### Calculated outward shift of the neighbours and maximum shift of a host atom of point defects in crystals that contain silicon

This table gives calculated values of outward shift of the neighbours and maximum shift of a host atom for 13 point defects in crystals that contain silicon. The calculations were done with PBE in the unnamed code.

\begin{tabular}{lrrrr}
\hline
crystal & crystal structure & defect & mean outward shift of neighbours (Å) & max. shift of a host atom (Å) \\
\hline
SiC & P6\_3mc & Si vacancy (site 1 of 2), cell of 31 atoms & 0.2 & 0.27 \\
LuRu2Si2 & I4/mmm & Lu vacancy, cell of 24 atoms & 0.0 & 0.02 \\
CoSi2 & fluorite & Co-on-Si antisite, cell of 48 atoms & 0.0 & 0.02 \\
TiSi & Cmmm & Si-on-Ti antisite, cell of 32 atoms & 0.0 & 0.21 \\
TiSiC2 & R3m & C vacancy (site 7 of 8), cell of 47 atoms & 0.0 & 0.11 \\
Ni3PtSi4 & Pm & Ni vacancy (site 3 of 3), cell of 31 atoms & 0.0 & 0.13 \\
SiGe11 & Cm & Si-on-Ge antisite (site 11 of 11), cell of 24 atoms & 0.0 & 0.05 \\
Si5GeC4 & Imm2 & C vacancy (site 2 of 2), cell of 29 atoms & -0.1 & 0.46 \\
Si3GeO8 & P2/m & Si-on-Ge antisite, cell of 48 atoms & -0.1 & 0.09 \\
Mg2SiO4 & spinel & O vacancy, cell of 55 atoms & -0.1 & 0.08 \\
ZnSiP2 & I-42d & Zn vacancy, cell of 31 atoms & -0.1 & 0.10 \\
Si4SnC5 & R3m & C vacancy (site 4 of 5), cell of 29 atoms & -0.1 & 0.16 \\
ZrNiRuSi2 & I-4m2 & Si vacancy, cell of 24 atoms & -0.2 & 0.35 \\
\hline
\end{tabular}

Splitting the table in two is useful here: the 4 crystals that contain carbon average 0.25 Å in maximum shift of a host atom, and the others average 0.12 Å. If you compare the maximum shift of a host atom with the outward shift of the neighbours, you will not find any clear pattern here.